What follows is a table of 15 crystals of space group R3m. For each, the effective hole mass, mean nearest-neighbour distance, density and formation energy come from calculations with LAK, carried out in VASP.

```
crystal    hole mass (mₑ)  mean nearest-neighbour distance (Å)  density (g/cm³)  formation energy (eV/atom)
LuScO3                1.0                                 2.11            6.570                     -3.8325
SrZrO3                1.4                                 2.19            5.152                     -3.6149
HfTiPb2O6             0.7                                 2.07            8.997                     -2.8054
HfGeO3                1.5                                 2.00            6.976                     -2.7837
ScBiO3                2.6                                 2.15            6.651                     -2.5103
TiSnPb2O6             0.8                                 2.09            8.424                     -2.2074
KLaTeS                0.7                                 3.14            4.053                     -1.9540
KScTeS                0.4                                 2.88            3.596                     -1.6725
YSc2Al2N5             0.5                                 2.19            4.590                     -1.5913
YSc2In2N5             0.5                                 2.32            6.180                     -1.1691
LiAlSe2               0.8                                 2.37            3.382                     -1.0897
NaPCO                 1.2                                 1.64            1.733                     -0.6300
HfZnP2                0.6                                 2.46            5.381                     -0.5864
In5AsP4               0.2                                 2.59            4.695                     -0.4647
CuSiAsS               0.5                                 2.24            4.152                     -0.3875
```

As a rule of thumb, the mean nearest-neighbour distance runs against the effective hole mass here. A crystal whose effective hole mass is larger mostly has a mean nearest-neighbour distance that is smaller. The tendency does not hold everywhere. Compared with HfTiPb2O6, SrZrO3 has a larger effective hole mass (1.4 mₑ against 0.7 mₑ) but a larger mean nearest-neighbour distance (2.19 Å against 2.07 Å). No crystal here exceeds KLaTeS in mean nearest-neighbour distance, which reaches 3.14 Å, and none falls below NaPCO, at 1.64 Å.